Computed formation energy, density and lattice parameter a, crystals of space group P3m1 that contain sulfur

I ran PBE+D3(BJ) calculations in VASP 6.6.1 for 8 crystals of space group P3m1 that contain sulfur and collected their formation energy, density and lattice parameter a in the table below.

\begin{tabular}{lrrr}
\hline
crystal & formation energy (eV/atom) & density (g/cm³) & a (Å) \\
\hline
Na2Al2Se3S & -0.869 & 3.158 & 3.944 \\
Ta2NbReS8 & -0.979 & 6.755 & 3.284 \\
PtGeSe2S2 & -0.297 & 6.739 & 3.590 \\
Nb2Re2Se5S3 & -0.577 & 7.485 & 3.321 \\
ReWSn2S8 & -0.368 & 6.100 & 3.388 \\
ZrTiSe2S2 & -1.358 & 4.740 & 3.555 \\
Mo4Te3Se3S2 & -0.565 & 7.169 & 3.324 \\
TaSnS4 & -0.785 & 5.711 & 3.502 \\
\hline
\end{tabular}

- I get the largest lattice parameter a for Na2Al2Se3S, at 3.944 Å, and the smallest lattice parameter a for Ta2NbReS8, at 3.284 Å.
- As a rule in this table, a larger lattice parameter a goes together with a lower density.
- An exception is PtGeSe2S2: its lattice parameter a is larger than that of TaSnS4 (3.590 Å against 3.502 Å), yet its density is higher (6.739 g/cm³ against 5.711 g/cm³).
- Taking only the 3 crystals that contain rhenium, I get a mean lattice parameter a of 3.331 Å, against 3.583 Å for all other entries.